Substitution energy and distance to the site's neighbours across oxygen-doped crystals

The table lists substitution energy and distance to the site's neighbours for 11 oxygen-doped crystals. All values were calculated with r2SCAN in VASP.

| crystal | crystal structure | defect | substitution energy (eV) | mean distance to neighbours (Å) |
|---|---|---|---|---|
| MgSnN2 | R3m | O-doped, cell of 28 atoms | −3.4 | 2.09 |
| Ba3NaN | P6_3/mmc | O-doped, cell of 30 atoms | −3.4 | 2.75 |
| InN | zinc blende | O-doped, cell of 32 atoms | −2.6 | 2.24 |
| AlIn2N3 | P3m1 | O-doped, cell of 36 atoms | −2.1 | 2.16 |
| ZrHf3Nb4N8 | P-6m2 | O-doped, cell of 32 atoms | −1.2 | 2.28 |
| WN | WC type | O-doped, cell of 36 atoms | −0.6 | 2.33 |
| TaNbN | P31m | O-doped, cell of 27 atoms | −0.5 | 2.18 |
| Zn4Si3GeN8 | P1 | O-doped, cell of 32 atoms | 0.1 | 1.73 |
| MoB2 | P6/mmm | O-doped, cell of 24 atoms | 1.3 | 1.78 |
| Si5GeN8 | Cc | O-doped, cell of 28 atoms | 1.4 | 1.82 |
| LiHF2 | R-3m | O-doped, cell of 32 atoms | 4.2 | 1.04 |

Compare distance to the site's neighbours and substitution energy. In most cases, the crystal with the larger distance to the site's neighbours has the lower substitution energy. O-doped WN and O-doped MgSnN2 are one exception. The distance to the site's neighbours of O-doped WN is larger (2.33 Å against 2.09 Å). But its substitution energy is higher (−0.6 eV against −3.4 eV). The distance to the site's neighbours ranges from 1.04 Å for O-doped LiHF2 to 2.75 Å for O-doped Ba3NaN. The defects are neutral. Their energies are for atoms exchanged with the pure elements.